**Mean nearest-neighbour distance and density for crystals that contain vanadium**

The table lists 12 crystals that contain vanadium with their mean nearest-neighbour distance and density, calculated with PBEsol in VASP. Mean atomic masses are taken from the formulas, not from the calculations.

```
crystal,structure,mean nearest-neighbour distance (Å),density (g/cm³),mean atomic mass (u)
KNaVF6,F-43m,2.01,2.72,25
VBe2BO6,R3,1.51,3.35,18
VCrB2,Cm,1.97,6.09,31
Zr2TaVSi4,Pmm2,2.63,6.86,66
TaNb2V3N6,P31m,1.89,7.19,50
NbVN2,Pmma,2.12,7.53,43
HfTi2V2N5,Immm,2.07,7.83,45
HfTaV2Si4,Pmmm,2.53,8.22,72
TiVMo6N8,P-3m1,2.13,8.51,49
HfVCu2O4,P4/mmm,2.14,8.72,53
VW3Si7Ge,Cm,2.58,9.02,73
V2FeCoNi6Pd6,I-42m,2.56,10.14,75
```

The mean nearest-neighbour distance ranges from 1.51 Å for VBe2BO6 to 2.63 Å for Zr2TaVSi4. A larger mean nearest-neighbour distance tends to go with a higher mean atomic mass, though not in every case. Against the tendency, the mean atomic mass of NbVN2 is lower than that of TaNb2V3N6 (43 u against 50 u), although NbVN2 has the larger mean nearest-neighbour distance (2.12 Å against 1.89 Å).